Listed here are 9 films that contain phosphorus with their electron affinity, band gap and ionisation energy. The values were calculated with RPBE, using SIESTA 5.4.2. Before these calculations, the structures were relaxed with PBEsol.

```
crystal           crystal structure    film  electron affinity (eV)  band gap (eV)  ionisation energy (eV)
In4AsP2N(11-20)                 R3m   6.1 Å                     4.1          0.649                    4.76
AlInSbP(11-20)                  R3m   8.4 Å                     3.7          0.961                    4.69
Ga3As2P(10-10)               P6_3mc  10.2 Å                     3.6          1.149                    4.72
AlIn2AsP2(11-20)               P3m1   8.2 Å                     3.8          1.352                    5.10
AgPS3(010)                     C2/m  10.1 Å                     3.5          1.524                    5.06
AlIn3P4(11-20)                 P3m1  10.2 Å                     3.5          1.619                    5.16
Al5AsP2N2(11-20)                R3m   3.6 Å                     3.4          1.840                    5.25
Al3As2P(100)                  I-4m2   4.0 Å                     3.4          2.006                    5.44
ScPO4(110)                 I4_1/amd   7.0 Å                     3.4          4.112                    7.56
```

On the whole, the band gap is larger where the ionisation energy is higher. Compared with AlInSbP(11-20), In4AsP2N(11-20) has the higher ionisation energy (4.76 eV against 4.69 eV) and yet the smaller band gap (0.649 eV against 0.961 eV). At one end of the range stands ScPO4(110), with a band gap of 4.112 eV. At the other stands In4AsP2N(11-20), with 0.649 eV.